## Computed density of states near the Fermi level and work function of films that contain tin

We calculated the density of states near the Fermi level and work function of 6 films that contain tin with PBE. The calculations were run in Quantum ESPRESSO 7.5, and the results are collected in the table below. Before these calculations, the structures had been relaxed with another method, PBEsol.

| crystal | crystal structure | film | DOS within 0.2 eV of the Fermi level (states/eV per atom) | work function (eV) |
|---|---|---|---|---|
| Ag3Sn(100) | Pmmn | 11.9 Å | 0.285 | 4.412 |
| Ti2HgSn(110) | – | 7 Å, Hg at the surface | 1.316 | 4.187 |
| Ti6HgSn3Pb2(110) | – | 7 Å, Pb at the surface | 0.913 | 3.991 |
| Ni2AuSn(110) | – | 9 Å, Sn at the surface | 0.627 | 4.739 |
| IrSn(10-10) | NiAs type | 3.5 Å | 1.052 | 4.544 |
| TiSiSn(001) | – | 7 Å, Sn at the surface | 0.581 | 4.040 |

Of the crystals listed, Ni2AuSn(110) has the largest work function, at 4.739 eV, and Ti6HgSn3Pb2(110) has the smallest work function, at 3.991 eV. The density of states near the Fermi level does not follow the work function in any clear way across the crystals listed.